**Results for lead-doped crystals that contain nitrogen, change in volume per atom, substitution energy, maximum gap near the Fermi level and distance to the site's neighbours**

The table below lists the change in volume per atom, substitution energy, maximum gap near the Fermi level and distance to the site's neighbours of 10 lead-doped crystals that contain nitrogen, all calculated with PBE in VASP 6.6.1.

```
crystal,crystal structure,defect,change in volume (%),substitution energy (eV),max. gap near the Fermi level (eV),mean distance to neighbours (Å)
YSc2In2N5,R-3m,"Pb-doped, cell of 30 atoms",1.906,2.285,0.6,2.47
Sc2InN3,P-3m1,"Pb-doped, cell of 36 atoms",1.361,2.143,0.3,2.42
InAlN2,Cm,"Pb-doped, cell of 36 atoms",3.722,5.111,0.6,2.28
ScAlN2,C2/m,"Pb-doped, cell of 24 atoms",8.012,6.142,0.7,2.40
GaAlN2,R3m,"Pb-doped, cell of 28 atoms",4.302,4.405,1.3,2.27
Al2GaInN4,P-42m,"Pb-doped, cell of 32 atoms",1.757,2.770,1.4,2.23
AlN,wurtzite,"Pb-doped, −1.5% biaxial strain in the (0001) plane, cell of 36 atoms",2.358,7.113,2.1,2.23
YAl2N3,P-3m1,"Pb-doped, cell of 24 atoms",5.138,6.126,0.7,2.28
Al2PN,P3m1,"Pb-doped, cell of 36 atoms",3.356,1.845,0.6,2.59
Al3InN4,Pm-3m,"Pb-doped, cell of 32 atoms",2.968,4.349,0.7,2.22
```

As a rough rule in this table, the maximum gap near the Fermi level is smaller for crystals whose distance to the site's neighbours is larger, although not every pair follows it. The trend breaks for Pb-doped GaAlN2 relative to Pb-doped Al3InN4, where a larger distance to the site's neighbours (2.27 Å rather than 2.22 Å) comes with a maximum gap near the Fermi level that is larger, namely 1.3 eV rather than 0.7 eV. Of all the entries, Pb-doped Al2PN shows the largest distance to the site's neighbours (2.59 Å) and Pb-doped Al3InN4 the smallest (2.22 Å). The defects are neutral, and their energies refer to atoms exchanged with the pure elements.